Here are 10 crystals of space group C2/m with their volume per atom and transverse speed of sound. Every value was computed with SevenNet-l3i5, and the runs were done in SevenNet 0.13.0.

\begin{tabular}{lrr}
\hline
crystal & volume per atom (Å³) & transverse speed of sound (km/s) \\
\hline
FeNiMo4B4 & 10.4 & 3.7 \\
Mg4Zn2CdO7 & 10.5 & 3.8 \\
Mo6C5 & 11.3 & 2.9 \\
HfTiNb2C4 & 11.4 & 4.5 \\
Ag2Sb8O21 & 12.0 & 2.7 \\
La2ScGaO6 & 12.8 & 3.2 \\
Y6GaInN8 & 14.0 & 3.6 \\
Ba3CdFe2O6 & 16.9 & 2.7 \\
RbSrFe4As4 & 19.4 & 2.1 \\
Sn2Te5 & 34.8 & 1.1 \\
\hline
\end{tabular}

Crystals with a higher transverse speed of sound mostly have a smaller volume per atom, though the trend is not strict. Not every crystal fits, though. HfTiNb2C4 has a transverse speed of sound of 4.5 km/s against 3.7 km/s for FeNiMo4B4, but its volume per atom, at 11.4 Å³, is larger than the 10.4 Å³ of FeNiMo4B4. Among these crystals, HfTiNb2C4 has the highest transverse speed of sound, at 4.5 km/s, while Sn2Te5 has the lowest transverse speed of sound, at 1.1 km/s.